Films that contain cobalt: mean nearest-neighbour distance, surface energy and work function

I ran PBE calculations in VASP for 12 films that contain cobalt, and the table gives the resulting mean nearest-neighbour distance, surface energy and work function.

| crystal | crystal structure | film | mean nearest-neighbour distance (Å) | surface energy (J/m²) | work function (eV) |
|---|---|---|---|---|---|
| Fe4Co(001) | I4/mmm | 21.4 Å | 2.45 | 2.615 | 3.9 |
| CoIr(11-20) | R-3m | 4.0 Å | 2.45 | 2.596 | 4.6 |
| FeCo(11-20) | WC type | 6.2 Å | 2.40 | 2.060 | 4.2 |
| TiCo2MoSi2(100) | Pmn2_1 | 3.6 Å | 2.35 | 2.590 | 4.6 |
| Ti3Co2Mo(110) | Fmm2 | 4.3 Å | 2.34 | 2.118 | 3.6 |
| ZrHfCo4Si4(010) | C2/m | 5.6 Å | 2.33 | 2.543 | 4.5 |
| CoNi2Si6(100) | Immm | 7.6 Å | 2.33 | 1.346 | 4.9 |
| CoNi4Si10(100) | C2/m | 11.0 Å | 2.31 | 1.409 | 4.8 |
| CoSi2(110) | fluorite | 5.7 Å | 2.30 | 1.669 | 4.9 |
| CoNiSi(110) | half-Heusler | 5.7 Å | 2.29 | 1.635 | 4.7 |
| LiCoO2(11-20) | R-3m | 8.5 Å | 1.91 | 2.059 | 4.4 |
| CoPdO2(11-20) | R-3m | 5.7 Å | 1.89 | 1.411 | 4.8 |

Of the crystals listed, Fe4Co(001) has the highest surface energy, at 2.615 J/m², while CoNi2Si6(100) has the lowest, at 1.346 J/m². The mean nearest-neighbour distance and the surface energy broadly rise together. Crystals with a larger mean nearest-neighbour distance mostly also have a higher surface energy. One departure from the trend: CoNi2Si6(100) has a larger mean nearest-neighbour distance than LiCoO2(11-20) (2.33 Å versus 1.91 Å), while its surface energy is lower (1.346 J/m² versus 2.059 J/m²).